The following table gives density and volume per atom for 10 crystals with the zinc-blende structure. Each value is a calculated one. The method is PBEsol+D3(BJ)+ATM, and the program is GPAW.

```
crystal  density (g/cm³)  volume per atom (Å³)
HfN                 11.2                 14.26
CuI                  6.1                 25.75
GaN                  6.0                 11.66
ZnSe                 5.5                 21.77
CrN                  5.4                 10.24
BAs                  5.3                 13.33
ZnS                  4.3                 18.77
BN                   3.6                  5.79
BP                   3.1                 11.35
MgS                  2.1                 22.00
```

The volume per atom and the density appear unrelated in this table. The mean atomic mass, in u, divided by the volume per atom, in Å³, gives the density. Multiplying by 1.6605 expresses it in g/cm³. The smallest volume per atom belongs to BN (5.79 Å³). The largest belongs to CuI (25.75 Å³). The 4 crystals that contain nitrogen have a mean volume per atom of 10.49 Å³. The others have a mean of 18.83 Å³.